For each of 11 point defects in crystals that contain nitrogen, the table gives the change in volume per atom, distance to the site's neighbours and density of states near the Fermi level as calculated with PBE in VASP.

```
crystal     crystal structure                      defect  change in volume (%)  mean distance to neighbours (Å)  DOS within 0.4 eV of the Fermi level (states/eV per atom)
Al2Ga2AsN3               P3m1  Mg-doped, cell of 32 atoms                   0.5                           2.1096                                                       0.08
Ta2NbN3                 P-62c                     8.33% V                  -0.9                           2.1456                                                       0.14
Ti2CrN3                 P-3m1                       25% W                   1.4                           2.1755                                                       0.46
Ta3Cr3W2N4               P4mm                       25% C                   0.8                           2.1967                                                       0.40
TaNb2V3N6               P-6m2                     16.7% C                   1.0                           2.2041                                                       0.33
TiSiN2                   R-3m   W-doped, cell of 28 atoms                   0.8                           2.2438                                                       0.25
Hf3N2                    R-3m   W-doped, cell of 35 atoms                  -1.2                           2.2812                                                       0.34
YSc5N6                  P-3m1                     16.7% O                  -0.3                           2.3244                                                       0.15
TiMo3N4                 P-6m2                       25% S                  10.4                           2.4383                                                       0.44
Ta2Nb2CN3                P3m1                    12.5% Bi                   2.7                           2.4481                                                       0.38
TaNb2CN2                 P3m1                      25% Bi                  10.5                           2.8370                                                       0.49
```

The change in volume per atom ranges from -1.2 % for W-doped Hf3N2 to 10.5 % for TaNb2CN2 with 25% Bi. The changes in volume per atom and densities of states near the Fermi level broadly rise together: crystals with a larger change in volume per atom mostly show a higher density of states near the Fermi level. Mg-doped Al2Ga2AsN3 is an exception: its change in volume per atom is larger than that of W-doped Hf3N2 (0.5 % against -1.2 %), yet its density of states near the Fermi level is lower (0.08 states/eV per atom against 0.34 states/eV per atom).